UPET was used with PET-OMat-S for all entries. The table holds Debye temperature, bulk modulus and elastic constant C44. It covers 16 crystals that contain tin. A calculated result says nothing about synthesis. Some of these crystals have only been predicted.

```
crystal                elastic Debye temperature (K)  bulk modulus (GPa)  C44 (GPa)
Ca2SnPCl3 (P4/mmm)                               277               41.27      10.59
CdSnTeSe (P3m1)                                  129               27.00      10.82
SnS (rock salt)                                  250               53.21      12.49
KSnAs (P6_3mc)                                   197               23.37      13.21
CsLaSn2S6 (P4/mmm)                               255               53.86      19.06
GeSnTeSe (R3m)                                   184               29.28      20.68
CdSnP2 (P3m1)                                    244               50.67      21.34
GdYPt2Sn2 (R3m)                                  156               87.35      22.22
GeSnTeS (R3m)                                    197               30.12      23.22
Si3GeSn2 (P3m1)                                  257               53.78      23.30
Hg2GeSnAs4 (I-4)                                 200               51.77      29.24
MgCuSn (half-Heusler)                            281               68.57      31.11
Si3Ge4Sn3 (R3m)                                  306               53.65      31.94
CoCuAuSn (P3m1)                                  181               98.21      33.08
MgSnPbS3 (P3m1)                                  270               57.84      40.07
CuPd2Sn (P4/mmm)                                 279              134.14      58.01
```

Among these crystals, CuPd2Sn has the highest bulk modulus. KSnAs has the lowest one. A higher elastic constant C44 mostly goes with a higher bulk modulus. The link is not strict.

Not every pair fits. Si3Ge4Sn3 has the higher elastic constant C44, 31.94 GPa compared with 22.22 GPa for GdYPt2Sn2. Its bulk modulus, 53.65 GPa, is lower than the 87.35 GPa of GdYPt2Sn2. A further exception follows. For GeSnTeS, the elastic constant C44 is 23.22 GPa. For SnS, it is 12.49 GPa. So GeSnTeS has the higher elastic constant C44. But the bulk modulus of GeSnTeS is lower, at 30.12 GPa against 53.21 GPa for SnS. Group the crystals by whether they contain copper. The 3 that do average 100.31 GPa in bulk modulus. The others average 47.17 GPa.